Calculations with PBEsol in VASP gave the volume per atom, Poisson's ratio, transverse speed of sound and band gap of 8 crystals that contain indium. The table below shows the results. These calculations do not tell whether each crystal can be made. Some are known only on paper.

| crystal | volume per atom (Å³) | Poisson's ratio | transverse speed of sound (km/s) | band gap (eV) |
|---|---|---|---|---|
| Zr3InN4 (Pm-3m) | 12.149 | 0.285 | 3.9 | 0.00 |
| In3Cu5O4 (C2) | 16.146 | 0.408 | 1.0 | 0.00 |
| In2Ru (Fddd) | 17.986 | 0.321 | 2.3 | 0.00 |
| InP (rock salt) | 20.331 | 0.296 | 2.6 | 0.00 |
| NaIn3 (Cu3Au type) | 24.730 | 0.323 | 1.5 | 0.00 |
| Al4InSb4P (I-4) | 28.089 | 0.278 | 2.6 | 1.14 |
| AlIn2BiAs2 (Cm) | 29.093 | 0.299 | 2.0 | 0.00 |
| GaInBiAs (P-4m2) | 29.836 | 0.315 | 1.8 | 0.00 |

Zr3InN4 has the highest transverse speed of sound in the table (3.9 km/s). The lowest belongs to In3Cu5O4 (1.0 km/s). Most crystals with a higher Poisson's ratio show a lower transverse speed of sound. Zr3InN4 and Al4InSb4P are an exception. Zr3InN4 has the higher Poisson's ratio (0.285 against 0.278). Yet its transverse speed of sound is higher, at 3.9 km/s against 2.6 km/s.